Calculated change in volume per atom and distance to the site's neighbours of point defects in crystals that contain titanium

Below, the change in volume per atom and distance to the site's neighbours are listed for 18 point defects in crystals that contain titanium. These values were obtained from calculations with PBEsol in the unnamed plane-wave code.

| crystal | crystal structure | defect | change in volume (%) | mean distance to neighbours (Å) |
|---|---|---|---|---|
| Gd4TiSe4O4 | C2/m | 25% Cl | 0.0 | 3.1067 |
| Ti | hcp | Zn-doped, cell of 36 atoms | -0.6 | 2.8403 |
| TiNbSi4 | F222 | 4.17% Zn | 0.5 | 2.8254 |
| TiPd3 | P6_3/mmc | 2.78% Au | 0.4 | 2.7639 |
| ZrTiSi4 | Amm2 | Ge-doped, cell of 30 atoms | 0.5 | 2.7530 |
| HfTiSi2Ge2 | F222 | Mn-doped, cell of 36 atoms | -1.0 | 2.7377 |
| Ti2TaCo3 | Cm | 16.7% Nb | 0.0 | 2.7057 |
| ZrTiSi2 | P2_1/m | 25% Al | 3.3 | 2.6885 |
| TiW | Cmmm | Mn-doped, cell of 32 atoms | -1.0 | 2.6364 |
| LiTi2O4 | spinel | 6.25% Cl | 3.5 | 2.4221 |
| TiTaCN | R3m | Bi-doped, cell of 28 atoms | 3.7 | 2.3405 |
| Ti3PbO7 | P2_1/m | Ag-doped, cell of 44 atoms | -0.7 | 2.2772 |
| Ti5In2CoN2 | I4/mmm | 20% Zr | 4.5 | 2.2538 |
| Hf2TiNbC4 | C2/m | N-doped, cell of 32 atoms | -0.3 | 2.2528 |
| TiVRuC | P-3m1 | Cl-doped, cell of 32 atoms | 2.3 | 2.2380 |
| Ti2O3 | R-3c | 4.17% F | 0.7 | 2.1701 |
| Ti3PbO8 | Cmmm | In-doped, cell of 48 atoms | -0.4 | 2.1433 |
| TiWSi3C5 | P3m1 | N-doped, cell of 40 atoms | -0.6 | 1.9310 |

The largest distance to the site's neighbours in the table is found for Gd4TiSe4O4 with 25% Cl (3.1067 Å), and the smallest for N-doped TiWSi3C5 (1.9310 Å). No clear tendency is found when the distance to the site's neighbours is compared with the change in volume per atom in this set. The mean distance to the site's neighbours is 2.1906 Å among the 4 crystals that contain carbon and 2.5946 Å among the others.